Calculated effective hole mass, mean nearest-neighbour distance and formation energy of crystals that contain indium

In SIESTA, with AM05, the effective hole mass, mean nearest-neighbour distance and formation energy were calculated for 10 crystals that contain indium, and the table reports the results.

| crystal | structure | hole mass (mₑ) | mean nearest-neighbour distance (Å) | formation energy (eV/atom) |
|---|---|---|---|---|
| AlInO3 | R3c | 3.0 | 1.943 | −2.2575 |
| GaInO3 | R3c | 1.5 | 1.992 | −1.6967 |
| Sc2AlInN4 | Cm | 0.5 | 2.159 | −1.3322 |
| Sc2GaInS6 | P-3m1 | 0.2 | 2.516 | −1.0720 |
| InPbI3 | Cmcm | 1.2 | 3.247 | −0.8394 |
| ScAlGaIn3N6 | Cm | 0.4 | 2.010 | −0.6292 |
| CaIn2Te4 | I-4 | 1.1 | 2.861 | −0.6015 |
| Al2GaInP4 | P-4m2 | 0.3 | 2.403 | −0.4042 |
| In5AsP4 | Cm | 0.1 | 2.572 | −0.2163 |
| InBN2 | P3m1 | 0.4 | 1.714 | −0.0415 |

Where the formation energy is higher, the effective hole mass is usually smaller. Compare CaIn2Te4 and Sc2GaInS6. Although the formation energy of CaIn2Te4 is higher (−0.6015 eV/atom against −1.0720 eV/atom), its effective hole mass (1.1 mₑ) is larger than the 0.2 mₑ of Sc2GaInS6.

Also at odds with the tendency are InPbI3 and Sc2AlInN4. With −0.8394 eV/atom against −1.3322 eV/atom, InPbI3 has the higher formation energy, while its effective hole mass is larger (1.2 mₑ compared with 0.5 mₑ for Sc2AlInN4). Of all entries, AlInO3 shows the largest effective hole mass and In5AsP4 the smallest, with 3.0 mₑ and 0.1 mₑ respectively.